This table contains calculated values of density and volume per atom for 9 crystals that contain tellurium. The calculations used AM05 and were carried out in VASP. Mean atomic mass is listed for reference. It is determined by the formula and not by the calculations.

| crystal | structure | density (g/cm³) | volume per atom (Å³) | mean atomic mass (u) |
|---|---|---|---|---|
| Sn3TeSeS | P3m1 | 6.100 | 26.98 | 99 |
| WTe2 | Pa-3 | 10.156 | 23.93 | 146 |
| ZnCu2GeTe4 | I-4 | 6.001 | 26.83 | 97 |
| Ge3TeSeS | P3m1 | 5.614 | 22.50 | 76 |
| Pb3TeSeS | P3m1 | 8.124 | 29.30 | 143 |
| HgSn2Te2Se | P3m1 | 7.572 | 28.22 | 129 |
| Ge2TeSe | P4/mmm | 6.133 | 23.82 | 88 |
| Zn4TeSe2S | Pm | 5.204 | 23.10 | 72 |
| GeTe | R3m | 6.308 | 26.35 | 100 |

Of all entries, Pb3TeSeS has the largest volume per atom, 29.30 Å³, and Ge3TeSeS the smallest, 22.50 Å³. In general, where the mean atomic mass is higher, the volume per atom is larger too.

The tendency does not hold for WTe2 compared with Sn3TeSeS. Although the mean atomic mass of WTe2 is higher (146 u against 99 u), its volume per atom, 23.93 Å³, is smaller than the 26.98 Å³ of Sn3TeSeS. Series with one element varied down a group: Ge3TeSeS 22.50 Å³, Sn3TeSeS 26.98 Å³, Pb3TeSeS 29.30 Å³. The volume per atom increases at each step.